Here, 11 arsenic vacancies are listed with their defect formation energy and outward shift of the neighbours. Each value was computed with PBEsol in VASP 6.6.1.

```
crystal	crystal structure	defect	defect formation energy (eV)	mean outward shift of neighbours (Å)
Al2Ga2InAs5	R3m	As vacancy (next to 4 Ga), cell of 29 atoms	3.2	-0.2
Ga2InAsP2	Cm	As vacancy, cell of 35 atoms	3.1	-0.2
Ga6As5P	P3m1	As vacancy (site 3 of 5), cell of 35 atoms	3.0	-0.3
Al2Ga2AsP3	Pm	As vacancy (next to 4 Ga), cell of 31 atoms	3.0	-0.2
TaAs2	C2/m	As vacancy (6-fold site), −0.8% biaxial strain in the (010) plane, cell of 35 atoms	2.8	-0.1
Ga2AsP	P3m1	As vacancy, cell of 35 atoms	2.7	-0.2
AlIn6As5P2	Cm	As vacancy (site 4 of 5), cell of 27 atoms	2.3	-0.3
CaAlAs	P3m1	As vacancy, cell of 26 atoms	2.3	-0.5
GaIn4As5	R3m	As vacancy (site 2 of 5), cell of 29 atoms	2.2	-0.4
LaAsTe	Pnma	As vacancy, cell of 23 atoms	1.7	0.0
CuAsS	Pnma	As vacancy, cell of 23 atoms	1.4	0.0
```

Knowing the outward shift of the neighbours of a crystal in this table does not help much to guess its defect formation energy. The defect formation energy ranges from 1.4 eV for the As vacancy in CuAsS to 3.2 eV for the As vacancy in Al2Ga2InAs5. The 6 crystals that contain gallium have a mean defect formation energy of 2.9 eV. The other crystals have a mean defect formation energy of 2.1 eV. All defects here carry no charge. The energies refer to atoms exchanged with the pure elements.